# Results for crystals of space group C2/m: volume per atom and band gap on the k-point mesh

My calculations with PBE+U in VASP gave the volume per atom and band gap on the k-point mesh of the 8 crystals of space group C2/m shown in the table. Gaps under 0.1 eV are given as zero. I did not calculate the mean atomic mass, since it can be worked out from the chemical formula alone.

\begin{tabular}{lrrr}
\hline
crystal & mean atomic mass (u) & volume per atom (Å³) & gap on the k-point mesh (eV) \\
\hline
Li3Ti2VO6 & 22 & 9.4 & 0.00 \\
V3Cu2MoO8 & 36 & 11.5 & 0.00 \\
Na2Cr6O13 & 27 & 12.0 & 0.00 \\
La4NiO7 & 61 & 15.5 & 2.58 \\
CsCrCoF6 & 40 & 16.3 & 2.61 \\
K4Fe2NiO6 & 33 & 17.5 & 2.18 \\
Rb2HfFe3F12 & 41 & 17.9 & 3.14 \\
Cs2Co2Sb2O7 & 57 & 21.5 & 1.28 \\
\hline
\end{tabular}

In general I found that a larger band gap on the k-point mesh goes together with a larger volume per atom, but not in every case. For CsCrCoF6 and Cs2Co2Sb2O7, the relation is reversed. The band gap on the k-point mesh of CsCrCoF6 is larger (2.61 eV against 1.28 eV), but its volume per atom is smaller (16.3 Å³ against 21.5 Å³). Of all the crystals in the table, Cs2Co2Sb2O7 has the largest volume per atom (21.5 Å³) and Li3Ti2VO6 the smallest (9.4 Å³).